Crystals of space group I-4m2 that contain oxygen: density and band gap

Calculated values (PBEsol, VASP) of the density and band gap are tabulated for 10 crystals of space group I-4m2 that contain oxygen.

```
crystal      density (g/cm³)  band gap (eV)
TaVO4                   6.78          0.000
Mg2Co3O5                4.57          0.000
Sr4MgTi3O10             4.82          0.000
Sr4MgHf3O10             5.97          0.000
SrCu4PbO4               7.02          1.337
NbCrO4                  4.89          0.000
Sr4MgZr3O10             4.42          0.000
ScNbSiGeO8              4.70          3.133
Ag2PdPbO4               9.18          0.000
Ag2PdSnO4               8.29          0.000
```

The band gap is of no clear help in judging the density for these crystals. The density ranges from 4.42 g/cm³ for Sr4MgZr3O10 to 9.18 g/cm³ for Ag2PdPbO4. In the series Sr4MgTi3O10 4.82 g/cm³, Sr4MgZr3O10 4.42 g/cm³, Sr4MgHf3O10 5.97 g/cm³, one element is replaced by the next one down its group, but the density does not change in one direction throughout.